Crystals of space group P4/nmm: density and mean nearest-neighbour distance

Below are the density and mean nearest-neighbour distance of 13 crystals of space group P4/nmm. They come from PBEsol calculations in ABINIT. The mean atomic mass is not a calculated result. It follows from the formula.

```
crystal    density (g/cm³)  mean atomic mass (u)  mean nearest-neighbour distance (Å)
Li2TiSiO5             3.12                    19                               1.7408
Li2TiGeO5             3.70                    24                               1.8058
LaNiBN                7.31                    56                               1.8802
TaNbC2               11.26                    74                               2.2121
ZrNF                  5.73                    41                               2.2247
ZrHfC2                9.76                    73                               2.3057
LiCuS                 4.04                    34                               2.3863
SrCaH4                2.51                    22                               2.4031
HfSiS                 8.16                    80                               2.5771
ZrSiS                 5.06                    50                               2.5891
NaMgAs                2.96                    41                               2.7796
LaAgPb2              10.26                   165                               3.1338
Ba2TeSe               5.13                   120                               3.2968
```

Mean atomic mass and density mostly rise together. A higher mean atomic mass usually comes with a higher density. An exception is Ba2TeSe. Its mean atomic mass of 120 u is higher than the 73 u of ZrHfC2. Its density of 5.13 g/cm³ is lower than the 9.76 g/cm³ of ZrHfC2. More space per atom makes Ba2TeSe less dense than ZrHfC2. The volume per atom is 38.92 Å³ for Ba2TeSe and 12.49 Å³ for ZrHfC2. This more than offsets the heavier atoms of Ba2TeSe. NaMgAs and Li2TiGeO5 form another counterexample. The mean atomic mass of NaMgAs is higher (41 u against 24 u), while its density is lower (2.96 g/cm³ against 3.70 g/cm³). NaMgAs has heavier atoms than Li2TiGeO5, yet a lower density. Its volume per atom of 22.82 Å³, against 10.70 Å³ for Li2TiGeO5, accounts for this. For the 3 crystals that contain lithium, the density averages 3.62 g/cm³. The remaining crystals average 6.81 g/cm³. TaNbC2 has the highest density, 11.26 g/cm³. SrCaH4 has the lowest density, 2.51 g/cm³.